Data: elastic constant C11, shear modulus, transverse speed of sound and elastic constant C12 of crystals of two elements

Below are elastic constant C11, shear modulus, transverse speed of sound and elastic constant C12 for 7 crystals of two elements. The values were computed with PBEsol+D3(BJ), using GPAW 26.7.0.

```
crystal	structure	C11 (GPa)	shear modulus (GPa)	transverse speed of sound (km/s)	C12 (GPa)
BaHg	CsCl type	49.3	18.0	1.4	26
SrHg	CsCl type	56.7	20.5	1.6	30
Li2S	antifluorite	91.2	35.6	4.5	25
AlAs	wurtzite	132.8	37.7	3.2	56
LiH	rock salt	109.9	50.9	7.6	8
GaN	zinc blende	281.3	98.7	4.1	170
MgO	rock salt	329.0	136.3	6.1	88
```

In most cases, the higher the shear modulus, the higher the transverse speed of sound. AlAs and Li2S depart from this. The shear modulus of AlAs is higher (37.7 GPa against 35.6 GPa), but its transverse speed of sound is lower (3.2 km/s against 4.5 km/s). LiH has the highest transverse speed of sound in the table (7.6 km/s), BaHg the lowest (1.4 km/s).